Project table of crystals of space group P-6 with minimum direct gaps

For this entry we calculated the minimum direct gaps of 11 crystals of space group P-6, using PBE as implemented in CP2K. Keep in mind that the mean atomic mass is fixed by the formula and is not an output of the calculations.

```
crystal    mean atomic mass (u)  minimum direct gap (eV)
V3Ga3N8                      34                      0.7
V3In3N8                      44                      0.9
Zr3Sn3N8                     53                      1.0
BaHgPbSe3                   130                      1.0
Hf3Sn3N8                     72                      1.0
Ba2MgTe3                    114                      1.1
Sc2I3Br3                     89                      1.3
Ba2ZnS3                      73                      1.4
Ti3Sn3N8                     44                      1.4
La2I3Br3                    112                      2.8
LuYH6O6                      26                      3.9
```

Plotting the minimum direct gap against the mean atomic mass for this set gives no clear pattern. The mean atomic mass barely differs between Ba2MgTe3 (114 u) and La2I3Br3 (112 u). The minimum direct gap does: 1.1 eV against 2.8 eV. No crystal in the table has a minimum direct gap above that of LuYH6O6 (3.9 eV) or below that of V3Ga3N8 (0.7 eV). The 5 crystals that contain nitrogen have a mean minimum direct gap of 1.0 eV. The others average 1.9 eV.